# Calculated band gap and bulk modulus for crystals with the cubic perovskite structure

We ran PBE+U calculations in VASP for 6 crystals with the cubic perovskite structure, and the table gives their band gap and bulk modulus.

```
crystal,band gap (eV),bulk modulus (GPa)
ZrSnO3,1.8,157.4
CsCaF3,6.9,47.4
CsMgF3,6.7,62.8
HfSnO3,1.8,167.4
TiSnO3,1.5,171.5
CsMnF3,3.3,58.8
```

For the band gap, the two ends of the table are TiSnO3 at 1.5 eV and CsCaF3 at 6.9 eV. The bulk modulus and the band gap tend to move in opposite directions: a higher bulk modulus usually comes with a smaller band gap. CsMgF3 and CsMnF3 go against this. The bulk modulus is 62.8 GPa for CsMgF3 and 58.8 GPa for CsMnF3, while the band gap is 6.7 eV for CsMgF3 and 3.3 eV for CsMnF3, so CsMgF3 has the larger band gap despite its higher bulk modulus. The 3 crystals that contain oxygen have a mean band gap of 1.7 eV. The others average 5.6 eV.